Calculated minimum direct gap and electron affinity for films that contain phosphorus

What follows is a table of 14 films that contain phosphorus. The minimum direct gap and electron affinity in it were calculated at the PBE level with CP2K. The crystal structures were relaxed beforehand with PBEsol, not with the method used for these values.

```
crystal            crystal structure    film  minimum direct gap (eV)  electron affinity (eV)
Ga5As3P2(11-20)                  R3m   7.9 Å                    1.607                     3.9
AlGaPN(11-20)                   P3m1   3.5 Å                    2.506                     3.2
K4HgP2(11-20)                   R-3m   5.6 Å                    0.608                     1.5
AlBP2(11-20)                     R3m   3.5 Å                    1.626                     4.1
ZnP2(001)                   P4_32_12   9.2 Å                    1.710                     3.6
Al6Sb3As2P(010)                   Cm  12.5 Å                    1.174                     4.3
GaP(110)                 zinc blende   3.9 Å                    2.083                     3.8
Al3As2P(11-20)                  P3m1   7.9 Å                    1.409                     4.4
Al2AsP(11-20)                    R3m   3.9 Å                    2.228                     3.9
ScInPN(11-20)                    R3m   7.5 Å                    1.331                     3.7
Ga2AsP(010)                       Cm  11.7 Å                    1.603                     3.9
GaInSbP(11-20)                   R3m   8.5 Å                    1.099                     3.8
Al2PN(11-20)                     R3m  10.3 Å                    0.786                     4.2
Ga5Sb2As2P(11-20)                R3m   8.2 Å                    1.093                     4.0
```

Minimum direct gap and electron affinity don't seem to be connected in any obvious way here. The mean minimum direct gap is 1.122 eV for the 3 crystals that contain antimony and 1.591 eV for all the others. If you sort by minimum direct gap, AlGaPN(11-20) comes out on top with 2.506 eV and K4HgP2(11-20) at the bottom with 0.608 eV.